Table of minimum direct gap, surface energy and mean nearest-neighbour distance for films that contain antimony

Calculations with PBE in Quantum ESPRESSO 7.5 yield the minimum direct gap, surface energy and mean nearest-neighbour distance of 13 films that contain antimony, which the table collects.

```
crystal,crystal structure,film,minimum direct gap (eV),surface energy (J/m²),mean nearest-neighbour distance (Å)
Na3Sb(0001),P6_3/mmc,4.8 Å,0.56,0.270,3.071
In2BiSb(11-20),R3m,4.8 Å,1.20,0.245,2.867
InSb(110),zinc blende,14.1 Å,0.41,0.356,2.859
Sr4Sb2O(100),I4/mmm,10.0 Å,0.39,0.677,2.858
SrCaCu2Sb2(11-20),P-3m1,9.0 Å,0.47,0.704,2.788
GaInSb2(11-20),R3m,6.8 Å,0.45,0.388,2.734
Li3Sb(0001),P6_3/mmc,12.5 Å,1.51,0.355,2.673
AlSb(110),zinc blende,4.4 Å,1.57,0.450,2.636
In2SbP(11-20),P3m1,4.4 Å,1.64,0.277,2.594
AlGaSbAs(11-20),P3m1,4.2 Å,1.65,0.382,2.506
Al2SbP(11-20),R3m,12.4 Å,1.12,0.516,2.446
SrSb2O6(11-20),P-31m,8.1 Å,1.92,1.114,2.018
PbSbAsO6(11-20),P312,10.4 Å,2.43,0.697,1.935
```

- Crystals with a larger minimum direct gap tend to have a smaller mean nearest-neighbour distance, though not without exception.
- In2BiSb(11-20) and GaInSb2(11-20) go against this tendency: In2BiSb(11-20) has the larger minimum direct gap of the two (1.20 eV against 0.45 eV), yet its mean nearest-neighbour distance, 2.867 Å, is larger than that of GaInSb2(11-20), 2.734 Å.
- Of the crystals in the table, PbSbAsO6(11-20) has the largest minimum direct gap, 2.43 eV, and Sr4Sb2O(100) the smallest minimum direct gap, 0.39 eV.